**Crystals of space group P2/m: net spin moment per atom and mean nearest-neighbour distance**

The table lists the net spin moment per atom and mean nearest-neighbour distance of 10 crystals of space group P2/m. All values were calculated with PBEsol in the unnamed plane-wave code.

```
crystal       net moment per atom (μB)  mean nearest-neighbour distance (Å)
VCuI2F                           0.000                                2.403
HfTiW2O8                         0.035                                1.983
TiTa3O8                          0.057                                1.993
Y2Fe3Ru3Si4                      0.340                                2.455
Co3Ni2Cu3                        0.739                                2.450
Co3Ni4Cu                         0.923                                2.424
Co2Cu                            1.084                                2.441
Fe3Co2Ni7                        1.300                                2.444
Mn4Fe3Pd3Pt2                     1.930                                2.635
Fe9CoPt2                         2.219                                2.463
```

The largest mean nearest-neighbour distance belongs to Mn4Fe3Pd3Pt2 (2.635 Å), the smallest mean nearest-neighbour distance to HfTiW2O8 (1.983 Å). Crystals with a larger mean nearest-neighbour distance tend to have a larger net spin moment per atom as well. Y2Fe3Ru3Si4 and Co2Cu go against this. Y2Fe3Ru3Si4 has the larger mean nearest-neighbour distance (2.455 Å against 2.441 Å), yet its net spin moment per atom is smaller (0.340 μB against 1.084 μB). Co2Cu and Fe9CoPt2 have nearly the same mean nearest-neighbour distance (2.441 Å and 2.463 Å) but clearly different net spin moment per atom (1.084 μB and 2.219 μB).